Crystals that contain copper compared by net spin moments per atom

Using SIESTA 5.4.2 and LDA, the net spin moments per atom were calculated for 11 crystals that contain copper, as listed in the table below. Before these calculations, all structures had been relaxed with r2SCAN. The mean atomic mass needs no calculation, since the formula alone fixes it.

| crystal | structure | net moment per atom (μB) | mean atomic mass (u) |
|---|---|---|---|
| NiCu3O4 | Fmmm | 0.000 | 39.17 |
| HfIn2Cu2SnO8 | Imm2 | 0.020 | 55.85 |
| HfAl2Cu2SnO8 | Imm2 | 0.023 | 43.30 |
| HfGa2Cu2SnO8 | Imm2 | 0.024 | 49.41 |
| ZnGa2In2CuO8 | Pm | 0.072 | 44.71 |
| Na2CuF4 | P2_1/c | 0.143 | 26.50 |
| CoNi3Cu8Ag4 | P3m1 | 0.169 | 73.43 |
| CoCu2PbSe4 | I-42m | 0.293 | 88.64 |
| Mn2Cu4SiGeS8 | Pm | 0.625 | 45.08 |
| MnCu2SiS4 | Pmn2_1 | 0.625 | 42.29 |
| MnCu2GeS4 | Pmn2_1 | 0.625 | 47.86 |

The mean atomic mass and the net spin moment per atom vary largely independently of each other across the table. Take ZnGa2In2CuO8 and Mn2Cu4SiGeS8: their mean atomic mass hardly differs (44.71 u versus 45.08 u), yet their net spin moment per atom is 0.072 μB and 0.625 μB.